Results for films with (001) faces: work function and density of states near the Fermi level

For 16 films with (001) faces, the work function and density of states near the Fermi level were calculated with r2SCAN+rVV10 using VASP 6.6.1. The results are given in the table below. The geometries used here were taken from earlier relaxations with PBEsol.

```
crystal,crystal structure,film,work function (eV),DOS within 0.2 eV of the Fermi level (states/eV per atom)
Ti2NbN3(001),I4/mmm,12.8 Å,3.2,0.5
Ti2N(001),rutile,6.0 Å,3.2,1.0
ThCo(001),–,"8 Å, Co at the surface",3.4,0.9
Ti3Nb2N5(001),Immm,22.8 Å,3.4,0.4
LaMnSi2(001),Cmcm,6.0 Å,3.6,0.4
PdSi(001),Pmmn,20.0 Å,4.1,0.2
YSb(001),rock salt,12.2 Å,4.1,0.1
TiGe2(001),Fddd,10.9 Å,4.2,0.7
Ni3Bi4(001),C2/m,10.9 Å,4.2,0.6
Li2Pt3B(001),P4_332,10.1 Å,4.4,0.2
AlMoB(001),Cmcm,10.8 Å,4.4,0.4
Cu(001),fcc,7.1 Å,4.6,0.3
WGe2(001),I4/mmm,4.1 Å,4.7,1.1
ReSi(001),P2_13,7.1 Å,4.7,0.7
AuSb2(001),Pa-3,6.7 Å,4.7,0.6
Pt2Mo(001),Immm,12.4 Å,5.6,0.8
```

The data gave no indication that the work function and the density of states near the Fermi level were related. The density of states near the Fermi level ranged from 0.1 states/eV per atom for YSb(001) to 1.1 states/eV per atom for WGe2(001).